Calculated volume per atom and density of crystals that contain germanium

This table holds 20 crystals that contain germanium. Its columns give the volume per atom and density. All values came from r2SCAN calculations in VASP.

\begin{tabular}{lrr}
\hline
crystal & volume per atom (Å³) & density (g/cm³) \\
\hline
Si5Ge (Imm2) & 20.499 & 2.88 \\
Si3Ge2 (R-3m) & 21.067 & 3.62 \\
GeP2 (Pa-3) & 17.666 & 4.22 \\
Si2GeSn (Cm) & 23.938 & 4.29 \\
Si3Ge3N8 (Pm) & 11.351 & 4.33 \\
CaGe2 (P6\_3mc) & 23.482 & 4.37 \\
Si4Ge4SnC (Imm2) & 20.059 & 4.42 \\
CdGeP2 (P-4m2) & 22.502 & 4.56 \\
SiGe5Sn2 (P-42m) & 25.254 & 5.17 \\
Si5GePb2 (Cmm2) & 24.686 & 5.28 \\
Zn2GeSnAs4 (I-4) & 23.916 & 5.40 \\
Ba6SiGeO10 (I-42m) & 16.995 & 5.89 \\
Ge7Sn5 (C2) & 25.059 & 6.09 \\
Ge3Sn2Pb7 (P3m1) & 35.523 & 7.42 \\
Ta2Mo2Si7Ge (Imm2) & 14.158 & 8.04 \\
Ta2Ge2SnC (I-4m2) & 21.530 & 8.20 \\
GeSnPb4 (P4/mmm) & 32.467 & 8.70 \\
TaNbW2Si6Ge2 (Pc) & 14.369 & 9.20 \\
Hf3WSi5Ge3 (P2) & 15.845 & 9.41 \\
Ti3Pt3Si2Ge (P-62m) & 15.191 & 10.42 \\
\hline
\end{tabular}

The density was highest for Ti3Pt3Si2Ge (10.42 g/cm³) and lowest for Si5Ge (2.88 g/cm³). Knowing the volume per atom did not help to predict the density here. The two were not clearly related. We used one relation. Density equals mean atomic mass over volume per atom. Mass was in u, volume in Å³. Multiplying by 1.6605 converted the result to g/cm³. The 3 crystals that contain tantalum had a mean density of 8.48 g/cm³. The others averaged 5.67 g/cm³.